## Calculated bulk modulus, formation energy and minimum optical phonon frequency for crystals that contain palladium

MACE-MPA-0 calculations in MACE gave the bulk modulus, formation energy and minimum optical phonon frequency listed here for 8 crystals that contain palladium.

```json
[
  {"crystal": "Co3Pd", "structure": "Cu3Au type", "bulk modulus (GPa)": 188.2, "formation energy (eV/atom)": 0.0732, "min. optical phonon at Γ (cm⁻¹)": 92.26},
  {"crystal": "Al6Co5Pd", "structure": "C2/m", "bulk modulus (GPa)": 181.7, "formation energy (eV/atom)": -0.6149, "min. optical phonon at Γ (cm⁻¹)": 118.82},
  {"crystal": "Fe2Co2Pd", "structure": "R3m", "bulk modulus (GPa)": 170.3, "formation energy (eV/atom)": 0.1024, "min. optical phonon at Γ (cm⁻¹)": 66.31},
  {"crystal": "FeCoPd2", "structure": "Cm", "bulk modulus (GPa)": 158.4, "formation energy (eV/atom)": -0.0032, "min. optical phonon at Γ (cm⁻¹)": 94.08},
  {"crystal": "NiPd3Si4", "structure": "R3", "bulk modulus (GPa)": 138.2, "formation energy (eV/atom)": -0.3899, "min. optical phonon at Γ (cm⁻¹)": 82.37},
  {"crystal": "PdO2", "structure": "I4_1/amd", "bulk modulus (GPa)": 129.7, "formation energy (eV/atom)": -0.3191, "min. optical phonon at Γ (cm⁻¹)": 81.33},
  {"crystal": "Al7Pd3", "structure": "Im-3m", "bulk modulus (GPa)": 119.1, "formation energy (eV/atom)": -0.5438, "min. optical phonon at Γ (cm⁻¹)": 70.43},
  {"crystal": "Ag3Pd3Sn2", "structure": "Pmm2", "bulk modulus (GPa)": 91.1, "formation energy (eV/atom)": -0.2547, "min. optical phonon at Γ (cm⁻¹)": 49.05}
]
```

The bulk modulus ranges from 91.1 GPa for Ag3Pd3Sn2 to 188.2 GPa for Co3Pd. A higher bulk modulus tends to go with a higher minimum optical phonon frequency. Compare Fe2Co2Pd and NiPd3Si4: the bulk modulus of Fe2Co2Pd is higher (170.3 GPa against 138.2 GPa), but its minimum optical phonon frequency is lower (66.31 cm⁻¹ against 82.37 cm⁻¹). The bulk modulus averages 174.7 GPa among the 4 crystals that contain cobalt and 119.5 GPa among the rest.